### Crystals that contain carbon compared by volume per atom and formation energy

The 10 crystals that contain carbon in the table below are compared by their volume per atom and formation energy. Every entry is a calculated value, obtained with HSE06 as implemented in the unnamed code.

| crystal | structure | volume per atom (Å³) | formation energy (eV/atom) |
|---|---|---|---|
| NaLi3C2O6 | P-3m1 | 10.8 | -1.77 |
| Hf4C3N | Pm-3m | 12.3 | -1.31 |
| Zr4C3N | Pm-3m | 12.6 | -1.28 |
| Si3GeC4 | Cm | 10.7 | -0.13 |
| TiSiC2 | P-4m2 | 11.7 | -0.13 |
| HfSiC2 | P-4m2 | 13.1 | -0.01 |
| ZrSiC2 | P-4m2 | 13.2 | 0.02 |
| Mg2C3 | C2/m | 10.8 | 0.17 |
| Ca2C | antifluorite | 20.5 | 0.36 |
| Cu2C | antifluorite | 10.1 | 1.08 |

Of all the entries, Ca2C shows the largest volume per atom and Cu2C the smallest: 20.5 Å³ against 10.1 Å³. No consistent connection between formation energy and volume per atom can be read from these values.